## Table of minimum direct gaps for crystals that contain selenium

Listed are 8 crystals that contain selenium with their minimum direct gaps, as calculated with HSE06@PBE in GPAW. All structures are those obtained by prior relaxation with r2SCAN. The mean atomic mass follows directly from the composition and is not a result of the calculations.

```
crystal               minimum direct gap (eV)  mean atomic mass (u)
GeSnSeS3 (P1)                           2.882                    61
Zr4Se7S (C2)                            2.636                    79
ZrSeO (half-Heusler)                    2.592                    62
AlAgSe2 (I-42d)                         2.260                    73
Mg2Cd2Te3Se (Cm)                        1.968                    92
ZrSnPb2Se6 (Cm)                         1.575                   110
CdPbSeS (P3m1)                          1.347                   108
Cd2TeSe (Cm)                            1.167                   108
```

A larger minimum direct gap tends to go with a lower mean atomic mass. The tendency does not hold for ZrSnPb2Se6 and Cd2TeSe: the minimum direct gap of ZrSnPb2Se6 is larger (1.575 eV against 1.167 eV), while its mean atomic mass is higher (110 u against 108 u). Among these crystals the minimum direct gap is largest for GeSnSeS3 (2.882 eV) and smallest for Cd2TeSe (1.167 eV). The mean minimum direct gap is 1.494 eV for the 3 crystals that contain cadmium and 2.389 eV for the remainder.